Electron affinity, ionisation energy and band gap of films that contain titanium

Given below are electron affinity, ionisation energy and band gap of 7 films that contain titanium, as calculated with HSEsol using VASP. Prior to these calculations, all structures had been relaxed with r2SCAN.

| crystal | crystal structure | film | electron affinity (eV) | ionisation energy (eV) | band gap (eV) |
|---|---|---|---|---|---|
| CaTiO3(001) | Pnma | 8.0 Å | 3.5 | 7.17 | 3.7 |
| Sr2TiSnO6(100) | I4/m | 8.4 Å | 3.4 | 7.34 | 3.9 |
| Li2TiO3(010) | C2/c | 8.6 Å | 3.8 | 7.49 | 3.7 |
| TiO2(001) | Pnma | 13.6 Å | 3.6 | 7.67 | 4.1 |
| HfTiO4(100) | I-4m2 | 5.8 Å | 3.6 | 7.76 | 4.1 |
| ZrTiO4(010) | P2_1/m | 7.7 Å | 3.1 | 8.50 | 5.4 |
| TiGeO4(010) | Cmmm | 6.5 Å | 5.8 | 9.06 | 3.3 |

The largest band gap is found for ZrTiO4(010) (5.4 eV), the smallest for TiGeO4(010) (3.3 eV). Where the band gap is larger, the electron affinity is usually smaller. Compare TiO2(001) (band gap 4.1 eV, electron affinity 3.6 eV) with CaTiO3(001) (band gap 3.7 eV, electron affinity 3.5 eV). TiO2(001) has the larger band gap, yet the larger electron affinity.